**Minimum optical phonon frequency, maximum zone-centre phonon frequency without LO shift and Debye temperature of selected crystals of three elements**

The minimum optical phonon frequency, maximum zone-centre phonon frequency without LO shift and Debye temperature of 17 crystals of three elements were determined by PET-OMat-S calculations in UPET and are presented below.

| crystal | min. optical phonon at Γ (cm⁻¹) | max. phonon at Γ, no LO shift (cm⁻¹) | elastic Debye temperature (K) |
|---|---|---|---|
| RuMoN2 (P-3m1) | −227.16 | 483.2 | 542.64 |
| Tl2GeTe (I-42d) | 24.80 | 190.6 | 141.84 |
| In5As4P (R3m) | 32.04 | 293.6 | 245.49 |
| In2AsP (R-3m) | 39.36 | 179.6 | 249.60 |
| TaCu3Se4 (I-42m) | 51.59 | 253.9 | 193.82 |
| InCuAu2 (I4/mmm) | 55.75 | 148.6 | 125.24 |
| Ca2GeSn (Amm2) | 58.05 | 191.7 | 258.89 |
| Ni2AgRh (P3m1) | 58.69 | 263.2 | 338.46 |
| Hf3PtSi4 (Pm) | 67.96 | 387.7 | 285.10 |
| Ni3Pd3Sn2 (Pmm2) | 85.27 | 222.3 | 276.72 |
| LiYTe2 (R-3m) | 87.78 | 219.8 | 209.46 |
| YIn2N3 (P-3m1) | 95.04 | 537.8 | 471.40 |
| TaNi6Si4 (P-6m2) | 105.23 | 444.8 | 440.68 |
| Ni2SiGe (Pmc2_1) | 121.11 | 362.8 | 402.01 |
| TiNbRu2 (P4/mmm) | 136.19 | 290.3 | 396.60 |
| AlCuRu (I4mm) | 180.56 | 294.6 | 359.20 |
| Sc3GaN4 (P-43m) | 201.54 | 616.5 | 501.75 |

A higher maximum zone-centre phonon frequency without LO shift is, for the most part, accompanied by a higher Debye temperature. One departure from the trend concerns In5As4P and Ni3Pd3Sn2: the maximum zone-centre phonon frequency without LO shift of In5As4P is higher (293.6 cm⁻¹ versus 222.3 cm⁻¹), yet its Debye temperature (245.49 K) is lower than that of Ni3Pd3Sn2 (276.72 K). Of all entries, RuMoN2 shows the highest Debye temperature, 542.64 K, whereas the Debye temperature of InCuAu2, 125.24 K, is the lowest.

The table reports phonon frequencies, with negative values standing for imaginary ones. Such frequencies indicate an instability of the structure in the form considered.